## Computed data for crystals of space group P-4m2: volume per atom and formation energy

For 11 crystals of space group P-4m2, the table gives the volume per atom and formation energy as calculated with SevenNet-0 in SevenNet. Mean atomic masses are taken from the formulas, not from the calculations.

```
crystal         volume per atom (Å³)  formation energy (eV/atom)  mean atomic mass (u)
Hf3NbO8                        11.21                     −3.2180                    63
La2FeMoPb2                     25.77                     −0.0168                   141
Zr2Hf2Si3GeO16                 11.38                     −3.0187                    40
ScTaN2F2                       11.42                     −2.2115                    49
HfTiO4                         10.67                     −3.2061                    48
Al2WMo5                        15.45                     −0.2512                    90
NbV5Ni2                        13.52                     −0.1268                    58
SiSnC2                         13.21                      0.3074                    43
ScNbO4                         10.74                     −2.9008                    34
RbGaCuN2                       17.27                      0.1381                    49
HfSn3O8                        11.78                     −2.0362                    55
```

- The formation energy ranges from −3.2180 eV/atom for Hf3NbO8 to 0.3074 eV/atom for SiSnC2.
- A larger volume per atom mostly goes with a higher formation energy.
- One exception is La2FeMoPb2, whose volume per atom (25.77 Å³) is larger than that of SiSnC2 (13.21 Å³) while its formation energy (−0.0168 eV/atom) is lower than that of SiSnC2 (0.3074 eV/atom).
- The 5 crystals that contain oxygen have a mean formation energy of −2.8760 eV/atom, the others one of −0.3601 eV/atom.